# Computed maximum atomic spin moment and gap between filled and empty levels for point defects in crystals that contain oxygen

We calculated the maximum atomic spin moment and gap between filled and empty levels of 8 point defects in crystals that contain oxygen. The method was PBE, and the runs were done in CP2K 2026.2.

| crystal | crystal structure | defect | max. spin moment of an atom (μB) | gap between filled and empty levels (eV) |
|---|---|---|---|---|
| GeO2 | P4_2/mnm | P-doped, cell of 24 atoms | 0.93 | 0.00 |
| NbFeO4 | Cmmm | Fe-on-Nb antisite, cell of 36 atoms | 4.11 | 0.35 |
| TeO2 | P4_32_12 | F-doped, cell of 24 atoms | 0.80 | 0.72 |
| Bi2SeO2 | I4/mmm | Ti-doped, cell of 25 atoms | 0.84 | 0.00 |
| Ba2ZrTiO6 | Fm-3m | 8.33% N | 0.82 | 0.00 |
| Li2BiAsO6 | R3 | Bi interstitial, cell of 41 atoms | 0.19 | 0.32 |
| SnO2 | P3_121 | 16.7% Ga | 0.50 | 0.80 |
| MgZnGe2O6 | R3 | 12.5% Ga | 0.10 | 0.00 |

The gap between filled and empty levels and the maximum atomic spin moment do not track each other here. Knowing one tells you little about the other.